## Notes on electron affinity and ionisation energy of films with (110) faces

I used VASP with LDA to calculate the electron affinity and ionisation energy of the 13 films with (110) faces in this table. Before these calculations I had relaxed all crystal structures with PBE.

```
crystal,crystal structure,film,electron affinity (eV),ionisation energy (eV)
GeSnH(110),–,"9 Å, H-capped, H at the surface",4.194,4.7
Pb2SeS(110),P4/mmm,12.2 Å,3.728,4.8
GaSb(110),zinc blende,6.6 Å,4.785,4.8
InAs(110),zinc blende,10.9 Å,4.588,5.1
InP(110),zinc blende,10.5 Å,4.462,5.4
ZnSe2(110),Pa-3,9.0 Å,4.690,5.4
CdPdO2(110),Pmna,5.3 Å,4.885,5.5
CdS(110),zinc blende,6.3 Å,4.524,6.1
HfSiO4(110),F-43m,8.8 Å,5.514,6.2
SiO2(110),C222_1,13.2 Å,5.385,6.8
BN(110),zinc blende,7.7 Å,4.572,6.9
GeSnF(110),–,"9 Å, H-capped, F at the surface",7.096,7.2
GeO2(110),rutile,9.5 Å,6.835,8.0
```

The electron affinity ranges from 3.728 eV for Pb2SeS(110) to 7.096 eV for GeSnF(110). As a rule in this table, a higher ionisation energy goes together with a larger electron affinity. I note CdS(110) against GaSb(110) as an exception: the ionisation energy is 6.1 eV vs. 4.8 eV, so the ionisation energy of CdS(110) is higher, while its electron affinity, 4.524 eV, is smaller than the 4.785 eV I get for GaSb(110). Mean electron affinity: 6.042 eV for the 3 crystals that contain germanium, 4.713 eV for the others.